A table of defect formation energy, outward shift of the neighbours and maximum shift of a host atom for barium vacancies in crystals that contain oxygen

For 9 barium vacancies in crystals that contain oxygen, the defect formation energy, outward shift of the neighbours and maximum shift of a host atom were calculated with PBEsol, using the unnamed code. The results are gathered in the table below.

| crystal | crystal structure | defect | defect formation energy (eV) | mean outward shift of neighbours (Å) | max. shift of a host atom (Å) |
|---|---|---|---|---|---|
| Ba6NO3F2 | C2/m | Ba vacancy (site 2 of 2), cell of 35 atoms | 0.97 | 0.3 | 0.4 |
| Ba2NbFeO6 | P4/mmm | Ba vacancy, cell of 29 atoms | 6.44 | 0.0 | 0.3 |
| Ba3Ti2TaO9 | Cmmm | Ba vacancy (site 1 of 2), cell of 29 atoms | 4.02 | 0.1 | 0.2 |
| Ba3ZrSn2O9 | P-3m1 | Ba vacancy (site 2 of 2), cell of 44 atoms | 8.98 | 0.1 | 0.1 |
| Ba2TiNbO6 | P4/mmm | Ba vacancy, cell of 29 atoms | 4.08 | 0.1 | 0.1 |
| BaAl2B2O7 | R32 | Ba vacancy, cell of 47 atoms | 10.34 | 0.1 | 0.1 |
| BaZrO3 | cubic perovskite | Ba vacancy, cell of 39 atoms | 8.70 | 0.1 | 0.1 |
| BaY2O4 | spinel | Ba vacancy, cell of 27 atoms | 8.80 | 0.1 | 0.1 |
| BaTiO3 | P4mm | Ba vacancy, cell of 29 atoms | 9.18 | 0.0 | 0.1 |

The defect formation energy of the Ba vacancy in BaAl2B2O7, 10.34 eV, is the highest in the table, while that of the Ba vacancy in Ba6NO3F2, 0.97 eV, is the lowest. If we compare the maximum shift of a host atom with the defect formation energy, we see a general tendency for a larger maximum shift of a host atom to come with a lower defect formation energy. An exception is the Ba vacancy in Ba2NbFeO6. Its maximum shift of a host atom (0.3 Å) is larger than that of the Ba vacancy in Ba3Ti2TaO9 (0.2 Å), while its defect formation energy (6.44 eV) is higher than that of the Ba vacancy in Ba3Ti2TaO9 (4.02 eV). Each defect is neutral, and its energy is calculated for an exchange of atoms with the pure elements.